Here are Poisson's ratio and shear modulus for 11 crystals that contain iron. None of these are measured. They were calculated with EAM in LAMMPS. The mean atomic mass does not depend on the method. It follows from the formula.

```json
[
  {"crystal": "FeCoPd2 (Heusler)", "Poisson's ratio": 0.420, "shear modulus (GPa)": 28, "mean atomic mass (u)": 81.9},
  {"crystal": "Fe9Ni (P-6m2)", "Poisson's ratio": 0.381, "shear modulus (GPa)": 29, "mean atomic mass (u)": 56.1},
  {"crystal": "Fe3Cu5 (P4mm)", "Poisson's ratio": 0.368, "shear modulus (GPa)": 38, "mean atomic mass (u)": 60.7},
  {"crystal": "Fe5Ni2Pt3 (P4/mmm)", "Poisson's ratio": 0.380, "shear modulus (GPa)": 47, "mean atomic mass (u)": 98.2},
  {"crystal": "FeCoPd (Imm2)", "Poisson's ratio": 0.367, "shear modulus (GPa)": 50, "mean atomic mass (u)": 73.7},
  {"crystal": "FeNiPdPt (Pmmm)", "Poisson's ratio": 0.377, "shear modulus (GPa)": 52, "mean atomic mass (u)": 104.0},
  {"crystal": "Fe2Co3Pt3 (P4mm)", "Poisson's ratio": 0.373, "shear modulus (GPa)": 54, "mean atomic mass (u)": 109.2},
  {"crystal": "Fe3Ni4Pt (Pmmm)", "Poisson's ratio": 0.344, "shear modulus (GPa)": 57, "mean atomic mass (u)": 74.7},
  {"crystal": "FeNi2Pt (Imma)", "Poisson's ratio": 0.357, "shear modulus (GPa)": 60, "mean atomic mass (u)": 92.1},
  {"crystal": "Fe9CoPt2 (C2/m)", "Poisson's ratio": 0.325, "shear modulus (GPa)": 88, "mean atomic mass (u)": 79.3},
  {"crystal": "Fe3Mo (Fm-3m)", "Poisson's ratio": 0.314, "shear modulus (GPa)": 88, "mean atomic mass (u)": 65.9}
]
```

As a rule, a higher Poisson's ratio comes with a lower shear modulus. The rule is not strict. Compare FeNiPdPt with Fe3Cu5. FeNiPdPt has the higher Poisson's ratio: 0.377 against 0.368. Its shear modulus is higher, though: 52 GPa against 38 GPa. Fe2Co3Pt3 and FeCoPd are another exception. The Poisson's ratio of Fe2Co3Pt3 is higher, 0.373 against 0.367. Yet its shear modulus is higher: 54 GPa against 50 GPa.